The table lists effective electron mass and band gap for 7 crystals that contain tin. All values were calculated with PBEsol in the unnamed plane-wave code.

| crystal | electron mass (mₑ) | band gap (eV) |
|---|---|---|
| WSnO5 (Pmc2_1) | 1.284 | 1.329 |
| Cs2Sn2Br5Cl (Pmc2_1) | 0.715 | 2.297 |
| GeSn3O8 (P312) | 0.452 | 2.147 |
| SnPb5O8 (P4_22_12) | 0.360 | 1.389 |
| Si4SnC5 (I-4m2) | 0.294 | 1.037 |
| MgAg2SnS4 (I-42m) | 0.114 | 0.421 |
| SnC (P3m1) | 0.086 | 0.848 |

Crystals with a larger band gap mostly have a larger effective electron mass as well. One exception involves GeSn3O8 and WSnO5. Of the two, GeSn3O8 has the larger band gap, 2.147 eV to 1.329 eV. Its effective electron mass, at 0.452 mₑ, is smaller than the 1.284 mₑ of WSnO5. Of all entries, Cs2Sn2Br5Cl has the largest band gap (2.297 eV). MgAg2SnS4 has the smallest (0.421 eV).